**Crystals that contain mercury: mean nearest-neighbour distance, bulk modulus and maximum zone-centre phonon frequency without LO shift**

This table holds calculated values of the mean nearest-neighbour distance, bulk modulus and maximum zone-centre phonon frequency without LO shift for 10 crystals that contain mercury, obtained with PBEsol in VASP. The formula fixes the mean atomic mass, so this column does not depend on the calculations.

| crystal | structure | mean atomic mass (u) | mean nearest-neighbour distance (Å) | bulk modulus (GPa) | max. phonon at Γ, no LO shift (cm⁻¹) |
|---|---|---|---|---|---|
| CdHg3TeS3 | P3m1 | 117.25 | 2.57 | 53.36 | 274 |
| Hg2SeS | R3m | 128.05 | 2.58 | 55.19 | 244 |
| Ti3Hg | Pm-3n | 86.05 | 2.64 | 132.49 | 327 |
| HgS | wurtzite | 116.33 | 2.55 | 59.68 | 284 |
| Mg2HgO3 | I4/mmm | 49.53 | 2.12 | 144.17 | 537 |
| Hg4SeS3 | P3m1 | 122.19 | 2.56 | 59.17 | 278 |
| Cs2HgSe | Heusler | 136.35 | 3.66 | 16.38 | 80 |
| LiHgAs3O6 | R3 | 48.03 | 1.83 | 22.77 | 828 |
| AgHg2N | P4/mmm | 130.76 | 2.26 | 41.50 | 543 |
| ZnCdHgSe3 | P3m1 | 102.55 | 2.55 | 54.61 | 214 |

In most cases, a crystal with a larger mean nearest-neighbour distance has a lower maximum zone-centre phonon frequency without LO shift. The tendency does not hold for Ti3Hg and ZnCdHgSe3. With 2.64 Å against 2.55 Å, Ti3Hg has the larger mean nearest-neighbour distance, yet its maximum zone-centre phonon frequency without LO shift is higher: 327 cm⁻¹ against 214 cm⁻¹.